**Results for crystals that contain selenium: maximum zone-centre phonon frequency without LO shift, elastic constant C11, density and mean nearest-neighbour distance**

Listed are 7 crystals that contain selenium with their maximum zone-centre phonon frequency without LO shift, elastic constant C11, density and mean nearest-neighbour distance, as calculated by PET-OMat-S+D3(BJ) in UPET 0.3.1.

| crystal | max. phonon at Γ, no LO shift (cm⁻¹) | C11 (GPa) | density (g/cm³) | mean nearest-neighbour distance (Å) |
|---|---|---|---|---|
| In2SeS (P6_3mc) | 269.0 | 72 | 5.069 | 2.599 |
| Sn4Se3S5 (P3m1) | 337.1 | 111 | 5.064 | 2.635 |
| Sn3Se5S (P31m) | 278.6 | 111 | 5.720 | 2.673 |
| Ga2TeSe (P-6m2) | 286.8 | 79 | 5.282 | 2.517 |
| Ga3InSe4 (P3m1) | 292.4 | 83 | 5.187 | 2.519 |
| SiSeS (P3m1) | 513.0 | 158 | 3.894 | 2.369 |
| GaInSe2 (R3m) | 260.2 | 74 | 5.292 | 2.576 |

Of the crystals listed, SiSeS has the highest elastic constant C11, at 158 GPa, and In2SeS the lowest, at 72 GPa. The maximum zone-centre phonon frequency without LO shift and the elastic constant C11 tend to rise together, with a higher maximum zone-centre phonon frequency without LO shift usually accompanied by a higher elastic constant C11. The tendency does not hold for Ga3InSe4 compared with Sn3Se5S. With maximum zone-centre phonon frequency without LO shift values of 292.4 cm⁻¹ and 278.6 cm⁻¹, their elastic constants C11 are 83 GPa and 111 GPa, so the elastic constant C11 of Ga3InSe4 is lower.